### Table of band gaps for crystals that contain oxygen

Here we look at 18 crystals that contain oxygen. Their band gaps were calculated in CP2K 2026.2 with rev-vdW-DF2, and the table below shows the results. The crystal structures used here had been relaxed beforehand with PBEsol. The column with the mean atomic mass is derived from the formula and does not come from the calculations.

```
crystal     structure  mean atomic mass (u)  band gap (eV)
HfSnPb2O6        P4mm                 80.76           2.36
ScAgO2       P6_3/mmc                 46.21           2.25
ScGaO3             Cm                 32.54           2.85
TiO2         I4_1/amd                 26.62           2.12
Si3Bi4O12       I-43d                 58.53           4.02
Si3GeO8           R-3                 23.74           2.79
TiO              C2/m                 31.93           0.00
ZrHfTi2O8         I-4                 41.12           3.16
Y2Si2O7        P2_1/c                 31.45           4.96
AlInO3       P6_3/mmc                 37.96           2.31
Ba2ScCu3O7       Pmmm                 47.87           0.00
LiTaO3         P4/mbm                 47.18           2.50
ZrHf2TiO8         I-4                 52.01           3.43
WO3            P6/mmm                 57.96           0.59
BaSrHf2O6      P4/mmm                 67.79           3.68
BaSrTi2O6      P4/mmm                 41.67           1.78
Ba3ZrTi2O9       P4mm                 49.53           1.86
LaTa3O9          C2/m                 63.52           2.32
```

The mean atomic mass and the band gap do not appear to be related in any clear way for these crystals. The 3 crystals that contain silicon have a mean band gap of 3.92 eV, while the others average 2.08 eV.